The change in volume per atom and distance to the site's neighbours shown for these 12 point defects in crystals that contain scandium are calculated values, obtained with r2SCAN in GPAW.

```
crystal	crystal structure	defect	change in volume (%)	mean distance to neighbours (Å)
ScOs2	P6_3/mmc	25% Zr	0.34	3.08
ScRu2	P6_3/mmc	25% Ti	-1.70	3.03
ScInN2	P2/m	16.7% Se	18.92	2.74
ScCuTeS	Pmm2	Pb-doped, cell of 32 atoms	4.01	2.70
MgScSe2I	I-4m2	Zr-doped, cell of 25 atoms	0.58	2.60
Y3Sc4N7	C2/m	14.3% O	-0.92	2.37
YSc2InN4	P2/m	25% O	-0.63	2.36
YScInN3	C2/m	25% Ge	-0.60	2.28
Sc5Al2N7	C2/m	14.3% C	1.71	2.23
ScTaO4	I-4m2	25% F	4.40	2.15
ScRh3B	Pm-3m	25% C	-0.39	2.03
YSc3B8	P6/mmm	S-doped, cell of 24 atoms	1.85	1.97
```

In this table, distance to the site's neighbours and change in volume per atom show no clear relation.